### Calculated maximum atomic spin moment and volume per atom for crystals that contain oxygen

For 18 crystals that contain oxygen, the table gives the maximum atomic spin moment and volume per atom as calculated with PBE+U in VASP 6.6.1.

| crystal | structure | max. spin moment of an atom (μB) | volume per atom (Å³) |
|---|---|---|---|
| Fe2Si4Pb3O14 | P321 | 4.19 | 12.93 |
| Li3FeP2O8 | P2_1/m | 4.33 | 10.22 |
| Ba2CoMoO6 | Fm-3m | 2.72 | 13.58 |
| Nb2ZnNi3O9 | P3c1 | 1.78 | 11.11 |
| MnCu2O4 | Imma | 4.00 | 12.55 |
| LiNi2O2F | P4/nmm | 1.75 | 9.10 |
| CoCuAsO4 | Cmcm | 2.73 | 11.48 |
| NbMnO3 | R3c | 4.57 | 12.12 |
| RbVAs2O8 | R-3 | 0.00 | 16.63 |
| CsBaNiO3 | Cmce | 1.97 | 19.25 |
| Ca3Co2Si4O14 | Cm | 3.07 | 13.83 |
| Sr3MnPdO6 | R-3c | 4.58 | 14.13 |
| Mg2Nb2V2O9 | P-3c1 | 2.59 | 11.49 |
| Mn2Fe2Bi2O9 | P2_1/c | 4.19 | 14.46 |
| Mn3CdTeO8 | Fdd2 | 4.57 | 13.52 |
| VNiBi2O8 | Imm2 | 1.79 | 12.59 |
| Ti2NiAs2O10 | P2_1/c | 1.80 | 12.94 |
| Sr2MnGe2O7 | P-42_1m | 4.58 | 15.84 |

Looking at the volume per atom column, the largest value belongs to CsBaNiO3 (19.25 Å³) and the smallest to LiNi2O2F (9.10 Å³). The maximum atomic spin moment and the volume per atom show no clear relation in this table.